The table below lists the maximum atomic spin moment, change in volume per atom, density of states near the Fermi level and distance to the site's neighbours of 6 point defects in crystals that contain copper. All values were calculated with PBEsol using the unnamed code.

```json
[
  {"crystal": "Co4Cu3", "crystal structure": "P3m1", "defect": "5.56% Ni", "max. spin moment of an atom (μB)": 1.63, "change in volume (%)": -0.2, "DOS within 0.4 eV of the Fermi level (states/eV per atom)": 0.83, "mean distance to neighbours (Å)": 2.4890},
  {"crystal": "Al4CoCu2Ir", "crystal structure": "Cmm2", "defect": "Fe-doped, cell of 32 atoms", "max. spin moment of an atom (μB)": 1.74, "change in volume (%)": 0.0, "DOS within 0.4 eV of the Fermi level (states/eV per atom)": 0.24, "mean distance to neighbours (Å)": 2.6287},
  {"crystal": "Fe2Co3Cu3", "crystal structure": "P4mm", "defect": "8.33% Zn", "max. spin moment of an atom (μB)": 2.59, "change in volume (%)": 0.2, "DOS within 0.4 eV of the Fermi level (states/eV per atom)": 0.87, "mean distance to neighbours (Å)": 2.5146},
  {"crystal": "CoCuAg", "crystal structure": "P3m1", "defect": "Fe-doped, cell of 27 atoms", "max. spin moment of an atom (μB)": 2.84, "change in volume (%)": 0.3, "DOS within 0.4 eV of the Fermi level (states/eV per atom)": 0.82, "mean distance to neighbours (Å)": 2.6403},
  {"crystal": "MnCuSb", "crystal structure": "I-4m2", "defect": "Pb-doped, cell of 24 atoms", "max. spin moment of an atom (μB)": 3.79, "change in volume (%)": 0.5, "DOS within 0.4 eV of the Fermi level (states/eV per atom)": 0.40, "mean distance to neighbours (Å)": 2.6360},
  {"crystal": "Co3Ni4Cu3", "crystal structure": "P3m1", "defect": "25% Pd", "max. spin moment of an atom (μB)": 1.80, "change in volume (%)": 5.0, "DOS within 0.4 eV of the Fermi level (states/eV per atom)": 0.93, "mean distance to neighbours (Å)": 2.5807}
]
```

Crystals with a larger maximum atomic spin moment tend to have a larger change in volume per atom as well. An exception is provided by Fe-doped CoCuAg and Co3Ni4Cu3 with 25% Pd. The maximum atomic spin moment is larger for Fe-doped CoCuAg, at 2.84 μB compared with 1.80 μB, yet the change in volume per atom of Fe-doped CoCuAg is smaller, at 0.3 % compared with 5.0 %. The change in volume per atom ranges from -0.2 % for Co4Cu3 with 5.56% Ni to 5.0 % for Co3Ni4Cu3 with 25% Pd.